**Computed formation energy, Debye temperature, density and volume per atom for a set of crystals that contain zirconium**

The table below lists the formation energy, Debye temperature, density and volume per atom of 13 crystals that contain zirconium, as calculated with PET-MAD-S 1.6 in UPET.

```
crystal,formation energy (eV/atom),elastic Debye temperature (K),density (g/cm³),volume per atom (Å³)
Zr4SeS7 (R3m),-1.793,310,3.805,24.304
Zr2AlSb3 (P-4m2),-0.645,316,6.963,22.841
Zr2TiIn (P4/mmm),-0.178,268,6.708,21.359
ZrAg (P4/mmm),-0.007,214,8.334,19.834
ZrHfTaSi (Pm),-0.273,265,10.369,19.167
ZrHf2AsC (R3m),-0.787,320,9.984,17.801
ZrHfSi2 (Pmn2_1),-0.926,432,7.816,17.309
ZrTaSi2Ge2 (C2),-0.410,449,8.115,16.151
Zr5HfN8 (R-3m),-1.869,541,6.580,13.459
Zr2SnN4 (Imma),-1.143,526,6.306,13.437
ZrTaN2 (C2/m),-1.624,593,11.076,11.251
ZrTaN2 (P-6m2),-1.644,597,11.129,11.198
Zr2HfTi2N5 (R-3m),-1.941,629,7.933,11.026
```

The two properties tend to move in opposite directions: where the volume per atom is larger, the Debye temperature is usually lower. The tendency does not hold for Zr4SeS7 and ZrAg. Here the crystal with the larger volume per atom is Zr4SeS7 (24.304 Å³ against 19.834 Å³), but the Debye temperature of Zr4SeS7 (310 K) is higher than that of ZrAg (214 K). Looking at the Debye temperature column, Zr2HfTi2N5 stands at the top with 629 K, whereas ZrAg, at 214 K, has the lowest Debye temperature of the table.

It should be kept in mind that these results do not show whether the crystals can all be made, as some are purely theoretical.